**Calculated Fermi velocities for crystals that contain silver**

For 9 crystals that contain silver, the Fermi velocities were calculated with r2SCAN in VASP 6.6.1 and collected in the table below. The crystal structures had been relaxed beforehand with PBEsol. Mean atomic masses were taken from the composition given by each formula and were not part of the calculated results.

| crystal | structure | mean atomic mass (u) | mean Fermi velocity (×10⁵ m/s) |
|---|---|---|---|
| MgAgHgSn | F-43m | 112.9 | 10.70 |
| Li2InAg | F-43m | 59.1 | 10.90 |
| InAg2Sb | P4/mmm | 113.1 | 10.10 |
| GaAgTeSe | P4mm | 96.0 | 5.80 |
| InAg2 | R-3m | 110.2 | 12.14 |
| Li2AgGe | Heusler | 48.6 | 10.21 |
| NiAg3 | Cu3Au type | 95.6 | 5.25 |
| AgAu2Sn | P-6m2 | 155.1 | 7.99 |
| TiNi2Ag | Heusler | 68.3 | 3.66 |

The Fermi velocity ranged from 3.66 ×10⁵ m/s for TiNi2Ag to 12.14 ×10⁵ m/s for InAg2. No clear relation between the Fermi velocity and the mean atomic mass appeared in this table. For MgAgHgSn the Fermi velocity came to 10.70 ×10⁵ m/s and for Li2InAg to 10.90 ×10⁵ m/s, almost the same, yet the mean atomic mass was 112.9 u for MgAgHgSn and 59.1 u for Li2InAg.